### Table of maximum atomic spin moment and density of states near the Fermi level for point defects in crystals that contain nickel

Each of the 14 point defects in crystals that contain nickel in the table was calculated with r2SCAN in VASP, and the rows give the resulting maximum atomic spin moment and density of states near the Fermi level. Lattice and atomic positions were taken from an earlier relaxation carried out with PBE.

```
crystal      crystal structure                                           defect  max. spin moment of an atom (μB)  DOS within 0.4 eV of the Fermi level (states/eV per atom)
MnNiGe                P6_3/mmc                                           25% Au                              3.98                                                        0.5
MnFe3Ni4                I4/mmm                                         16.7% Cr                              3.57                                                        0.9
AlNi                    P4/mmm    25% Fe, −1% biaxial strain in the (001) plane                              1.76                                                        0.4
FeNi                      P4mm                                           25% Al                              2.98                                                        0.7
FeNiB                     Amm2                       Cu-doped, cell of 24 atoms                              2.58                                                        0.6
ScNi2Si2                I4/mmm                                           25% Co                              1.00                                                        0.5
AlNiAg                    I4mm                       Co-doped, cell of 27 atoms                              1.44                                                        0.4
Mn2FeCo3Ni6               Pmm2                                         16.7% Li                              3.64                                                        0.7
Mn2Co3Ni3                P-4m2                                         16.7% Cu                              3.62                                                        0.7
Fe3Co2Ni                  Cmmm                     Co vacancy, cell of 23 atoms                              3.10                                                        0.7
MnInNi2                Heusler              Ni-on-Mn antisite, cell of 32 atoms                              3.94                                                        0.6
Fe3Ni2                  P4/mmm                                           25% Co                              2.91                                                        0.7
Fe2Ni3                    R-3m                                         16.7% Mn                              3.43                                                        0.9
NiO                     I4/mmm  25% Fe, +2.4% biaxial strain in the (001) plane                              3.80                                                        0.4
```

No crystal here exceeds MnNiGe with 25% Au in maximum atomic spin moment, which reaches 3.98 μB, and none falls below ScNi2Si2 with 25% Co, which comes to 1.00 μB. For this set of crystals, knowing the density of states near the Fermi level says little about the maximum atomic spin moment. The 5 crystals that contain manganese have a mean maximum atomic spin moment of 3.75 μB, the others one of 2.56 μB.